## Table of mean nearest-neighbour distance and density for crystals that contain zinc

Calculations with PW91 in SIESTA give the mean nearest-neighbour distance and density of the 14 crystals that contain zinc shown in the table.

```
crystal        structure  mean nearest-neighbour distance (Å)  density (g/cm³)
MnZn3         Cu3Au type                               2.6616            7.818
Zn3Bi2             Pn-3m                               2.8338            7.276
CaZn2Cu3            Cmmm                               2.6165            6.183
ZnCd3Te4           P-43m                               2.7444            5.590
Sr3Zn6Sb5As         P31m                               2.7915            5.455
ZnCd2Te3           I-4m2                               2.7881            5.446
Zn3As2             Pn-3m                               2.5824            5.417
Sr3Zn6Sb2As4        C2/m                               2.7159            5.377
SrZn2As2           P-3m1                               2.6975            5.307
CdZnS2             P-3m1                               2.6292            5.291
ZnHgS2O8              Pm                               1.6188            5.175
ZnSe            wurtzite                               2.4752            5.126
ZnSiN2             P-6m2                               1.8316            4.232
MgZn4S5              R3m                               2.3780            3.516
```

Crystals with a larger mean nearest-neighbour distance tend to have a higher density as well. Compare Sr3Zn6Sb5As and MnZn3: the mean nearest-neighbour distance is 2.7915 Å for Sr3Zn6Sb5As and 2.6616 Å for MnZn3, so Sr3Zn6Sb5As has the larger mean nearest-neighbour distance. Its density, however, is lower: 5.455 g/cm³ against 7.818 g/cm³.

A further exception is Sr3Zn6Sb2As4. Its mean nearest-neighbour distance is larger than that of CaZn2Cu3 (2.7159 Å against 2.6165 Å), yet its density is lower (5.377 g/cm³ against 6.183 g/cm³). The mean nearest-neighbour distance hardly separates MnZn3 (2.6616 Å) from SrZn2As2 (2.6975 Å). The density does: 7.818 g/cm³ against 5.307 g/cm³.